The table below lists the maximum atomic spin moment, mean nearest-neighbour distance and band gap of 6 single layers, all calculated with optB88-vdW in SIESTA.

| crystal | max. spin moment of an atom (μB) | mean nearest-neighbour distance (Å) | band gap (eV) |
|---|---|---|---|
| VBr3 | 1.975 | 2.55 | 0.0 |
| CrCoS2Br2 | 2.947 | 2.37 | 0.0 |
| TiCl3 | 0.926 | 2.43 | 0.0 |
| FeCl3 | 3.842 | 2.41 | 0.3 |
| CrCoS2Cl2 | 2.929 | 2.32 | 0.0 |
| CrCoS2I2 | 2.958 | 2.45 | 0.0 |

The mean nearest-neighbour distance spans the range from 2.32 Å for CrCoS2Cl2 to 2.55 Å for VBr3. As far as this table goes, the maximum atomic spin moment and the mean nearest-neighbour distance seem to be unrelated.